For 10 crystals of two elements, the mean nearest-neighbour distance and density of states near the Fermi level were calculated with optB86b-vdW, using VASP 6.6.1, and are given below.

| crystal | mean nearest-neighbour distance (Å) | DOS within 0.2 eV of the Fermi level (states/eV per atom) |
|---|---|---|
| InSe (rock salt) | 2.94 | 0.5 |
| MgAg (CsCl type) | 2.86 | 0.3 |
| Al5Ag (C2/m) | 2.84 | 0.4 |
| ScCu (CsCl type) | 2.80 | 0.7 |
| WMo (CsCl type) | 2.74 | 0.5 |
| Al5Ni (C2/m) | 2.71 | 0.4 |
| TiRh7 (Fm-3m) | 2.69 | 0.9 |
| Ni3Pt (Cu3Au type) | 2.57 | 1.7 |
| Mn3Al (I4/mmm) | 2.54 | 1.0 |
| TcO2 (P4_2/mnm) | 1.93 | 0.6 |

Of the crystals in the table, InSe had the largest mean nearest-neighbour distance, at 2.94 Å, and TcO2 the smallest, at 1.93 Å. Crystals with a higher density of states near the Fermi level mostly had a smaller mean nearest-neighbour distance. The tendency did not hold for InSe and Al5Ag. InSe had a density of states near the Fermi level of 0.5 states/eV per atom and a mean nearest-neighbour distance of 2.94 Å, while Al5Ag had 0.4 states/eV per atom and 2.84 Å, so the higher density of states near the Fermi level came with the larger mean nearest-neighbour distance.